For 17 crystals that contain caesium, the table gives the minimum direct gaps as SCAN calculations in VASP 6.6.1 yield them. Unlike the other columns, the mean atomic mass needs no calculation, since the formula fixes it.

```
crystal,mean atomic mass (u),minimum direct gap (eV)
CsI (rock salt),129.9,4.42
CsSnI3 (cubic perovskite),126.5,0.43
Cs3RbI4 (Im-3m),124.0,4.14
CsLuCdSe3 (Cmcm),109.5,2.62
Cs2O (Pnma),93.9,2.31
Cs2AuSbCl6 (Fm-3m),79.7,1.54
CsHgF3 (cubic perovskite),78.1,3.27
CsF (rock salt),76.0,6.17
Cs2AgSbCl6 (Fm-3m),70.8,2.59
Cs2NaSbCl6 (Fm-3m),62.3,3.52
CsCdF3 (cubic perovskite),60.5,5.21
CsCaCl3 (cubic perovskite),55.9,6.39
CsGaF4 (I-4m2),46.4,6.47
CsCaF3 (cubic perovskite),46.0,8.00
CsClO3 (R3m),43.3,5.90
CsMgF3 (cubic perovskite),42.8,7.97
CsAlF4 (I-4m2),39.3,7.61
```

On the whole, the minimum direct gap falls as the mean atomic mass rises: where the mean atomic mass is higher, the minimum direct gap is mostly smaller. One exception involves CsI and Cs2AuSbCl6. Although CsI has the higher mean atomic mass, with 129.9 u against 79.7 u, its minimum direct gap of 4.42 eV is larger than that of Cs2AuSbCl6, 1.54 eV.

A further exception involves Cs3RbI4 and Cs2AgSbCl6. The mean atomic mass of Cs3RbI4 is higher than that of Cs2AgSbCl6 (124.0 u versus 70.8 u), but the minimum direct gap of Cs3RbI4, at 4.14 eV, is larger than the 2.59 eV of Cs2AgSbCl6. Of the crystals in the table, 7 contain fluorine. Their mean minimum direct gap is 6.39 eV, against 3.39 eV for the remainder.